On the maximum zone-centre phonon frequency without LO shift, volume per atom and minimum optical phonon frequency of crystals of space group Pmmm

Calculations with LDA in CP2K 2026.2 yield the maximum zone-centre phonon frequency without LO shift, volume per atom and minimum optical phonon frequency of 8 crystals of space group Pmmm, which the table collects.

\begin{tabular}{lrrr}
\hline
crystal & max. phonon at Γ, no LO shift (cm⁻¹) & volume per atom (Å³) & min. optical phonon at Γ (cm⁻¹) \\
\hline
CsKCa2As2 & 215 & 35.8 & 10.2 \\
Cd3SiTe & 274 & 24.0 & 15.4 \\
Hg3SiTe & 277 & 24.0 & 27.1 \\
Ti3MoSi4 & 414 & 13.8 & 49.8 \\
GaCdCu & 247 & 17.3 & 52.6 \\
AlGaCu & 339 & 15.5 & 58.6 \\
Sc3AlN4 & 699 & 10.3 & 130.3 \\
ZrAlB4 & 959 & 9.1 & 157.3 \\
\hline
\end{tabular}

The largest volume per atom in the table belongs to CsKCa2As2, the smallest volume per atom to ZrAlB4. On the whole, a larger volume per atom goes with a lower maximum zone-centre phonon frequency without LO shift. Compare Hg3SiTe and GaCdCu: the first has the larger volume per atom, 24.0 Å³ against 17.3 Å³, but its maximum zone-centre phonon frequency without LO shift is higher, 277 cm⁻¹ against 247 cm⁻¹. The mean volume per atom is 11.6 Å³ for the 3 crystals that contain aluminium and 23.0 Å³ for the others. As a rule, LDA underestimates volumes slightly, which makes the calculated densities slightly too high.